**Calculated formation energy, mean nearest-neighbour distance, minimum direct gap and density of crystals of space group P4/mmm**

The table below collects the formation energy, mean nearest-neighbour distance, minimum direct gap and density for 9 crystals of space group P4/mmm. Every value comes from an MS2 calculation carried out in VASP 6.6.1.

| crystal | formation energy (eV/atom) | mean nearest-neighbour distance (Å) | minimum direct gap (eV) | density (g/cm³) |
|---|---|---|---|---|
| BaSrHf2O6 | −3.5581 | 2.227 | 4.2 | 8.00 |
| SrHf2PbO6 | −3.0955 | 2.219 | 3.4 | 8.97 |
| SrHf2SnO6 | −3.0367 | 2.216 | 3.1 | 7.95 |
| BaSn2PbO6 | −2.0207 | 2.210 | 2.4 | 8.19 |
| SrCaHf2O6 | −3.4746 | 2.205 | 4.3 | 7.08 |
| BaCaSn2O6 | −2.3977 | 2.193 | 2.5 | 6.26 |
| SrCaSn2O6 | −2.3820 | 2.185 | 2.9 | 5.78 |
| CaSn2PbO6 | −1.9481 | 2.182 | 3.1 | 7.30 |
| CaGeSn2O6 | −1.7476 | 2.170 | 2.7 | 5.72 |

Of all entries, SrHf2PbO6 has the highest density, at 8.97 g/cm³, while CaGeSn2O6 has the lowest density, at 5.72 g/cm³. In general, the density follows the mean nearest-neighbour distance: where the mean nearest-neighbour distance is larger, the density is usually higher too. One departure from this trend is BaCaSn2O6: its mean nearest-neighbour distance of 2.193 Å is larger than that of CaSn2PbO6 (2.182 Å), yet its density, 6.26 g/cm³, is lower than the 7.30 g/cm³ of CaSn2PbO6.